## The minimum direct gap, density and mean nearest-neighbour distance of crystals of three elements as calculated

This table holds calculated minimum direct gap, density and mean nearest-neighbour distance for 12 crystals of three elements. I ran the calculations in VASP at the r2SCAN+rVV10 level. No calculation was needed for the mean atomic mass, since the formula fixes it.

```
crystal    structure  minimum direct gap (eV)  density (g/cm³)  mean atomic mass (u)  mean nearest-neighbour distance (Å)
WMo3O12         Amm2                    1.250             5.64                  41.5                                 1.80
ZrSiO4         I-4m2                    3.801             4.47                  30.6                                 1.83
MgGeO3          P4mm                    3.181             4.29                  29.0                                 1.86
GeSiC2         P-4m2                    2.130             4.69                  31.2                                 1.91
SnPbO2        P4/nmm                    1.885             7.97                  89.5                                 2.26
Ga3AsP2         P3m1                    1.720             4.59                  57.7                                 2.37
W4Se7S          P3m1                    1.106             8.95                 110.0                                 2.51
AlIn2As3        P3m1                    0.716             5.07                  80.2                                 2.54
ZrGeTe4       Cmc2_1                    0.546             6.21                 112.4                                 2.74
HgPbSe2        P-4m2                    0.956             6.89                 141.4                                 2.75
In2Pb2Se5      P-3m1                    0.736             7.10                 115.4                                 2.86
NaTlSe2         R-3m                    0.587             6.41                  96.3                                 2.89
```

As a rule, the mean nearest-neighbour distance and the mean atomic mass rise together in this table, though not in every case. The tendency does not hold for MgGeO3 and WMo3O12. The mean nearest-neighbour distance of MgGeO3 is larger (1.86 Å against 1.80 Å), but its mean atomic mass (29.0 u) is lower than that of WMo3O12 (41.5 u). Of the crystals listed, NaTlSe2 has the largest mean nearest-neighbour distance (2.89 Å) and WMo3O12 the smallest mean nearest-neighbour distance (1.80 Å).